Density and mean nearest-neighbour distance for a set of crystals that contain niobium

Below are the density and mean nearest-neighbour distance of 14 crystals that contain niobium. They come from PBEsol calculations in SIESTA. The column for mean atomic mass is derived from the formula rather than calculated.

```
crystal	density (g/cm³)	mean nearest-neighbour distance (Å)	mean atomic mass (u)
Nb2W2Mo3 (R3m)	12.087	2.693	120.2
Ta2NbTe6 (C2/m)	8.702	2.745	135.6
HfTiNb2O8 (Cmm2)	6.440	2.017	45.0
TaNbC2 (Cm)	11.235	2.213	74.5
NbVWS8 (Cm)	3.451	2.195	53.1
Nb2MnGe (Ama2)	8.732	2.508	78.3
HfNbCN (R3m)	10.884	2.233	74.4
Ta3Nb2VN6 (P-6)	10.903	2.061	72.0
HfTiNbN3 (Imm2)	9.511	2.161	60.2
HfNbO4 (I4_1/amd)	8.891	2.161	55.9
NbAu3Se4 (P-43m)	7.495	2.558	125.0
Ta2NbN3 (R32)	12.877	2.212	82.8
TiNb3N4 (Pm-3m)	7.676	2.179	47.8
NbNi2PtSi4 (Pm)	7.670	2.333	64.7
```

The mean atomic mass largely follows the mean nearest-neighbour distance. Crystals with a larger mean nearest-neighbour distance mostly show a higher mean atomic mass. An exception is NbVWS8. Its mean nearest-neighbour distance of 2.195 Å is larger than the 2.061 Å of Ta3Nb2VN6. Its mean atomic mass of 53.1 u is lower than the 72.0 u of Ta3Nb2VN6. For mean nearest-neighbour distance, Ta2NbTe6 stands at the top with 2.745 Å. HfTiNb2O8 stands at the bottom with 2.017 Å.